For 14 point defects in crystals that contain lead, the distance to the site's neighbours and change in volume per atom were calculated with LDA in CP2K 2026.2. The values are given below.

```
crystal     crystal structure                                                                defect  mean distance to neighbours (Å)  change in volume (%)
MgPb2                   P-6m2                                            Sb-doped, cell of 24 atoms                            3.290                  -0.2
Ga4SiPb                   R3m                                                                25% Sn                            3.100                   6.7
Si3Pb3N8                   C2                                                               12.5% S                            2.232                  11.0
SnPb2TeSe2               C2/m                                            Sb-doped, cell of 30 atoms                            2.943                   0.9
SiGe2Pb                 P-4m2                                            Bi-doped, cell of 32 atoms                            2.779                   2.4
SnPb4Se5               I4/mmm                                                              12.5% In                            2.953                  -1.0
ZnPbS2                   R-3m  Bi-doped, −4.5% biaxial strain in the (0001) plane, cell of 32 atoms                            2.590                  -0.6
PbO2                     Pa-3                                                              6.25% Ge                            1.931                  -2.2
Pb4SeS3                  Cmmm                       25% Al, +1.5% biaxial strain in the (001) plane                            2.732                  -8.0
RbPb2I5                I4/mcm                                                                10% Se                            3.034                  -1.3
Si5PbC6                  P3m1                                                               16.7% N                            1.824                   5.9
Pb4TeS3                  Amm2                                            Br-doped, cell of 32 atoms                            3.107                  -0.6
Ni3Pb2Se2                R-3m                                                              12.5% Ga                            2.671                  -1.8
NaPb3              Cu3Au type                                                              16.7% In                            3.335                  -2.2
```

The distance to the site's neighbours is of no clear help in judging the change in volume per atom for these crystals. The distance to the site's neighbours of Bi-doped SiGe2Pb (2.779 Å) is close to that of Pb4SeS3 with 25% Al (2.732 Å). Their changes in volume per atom, 2.4 % and -8.0 %, differ clearly.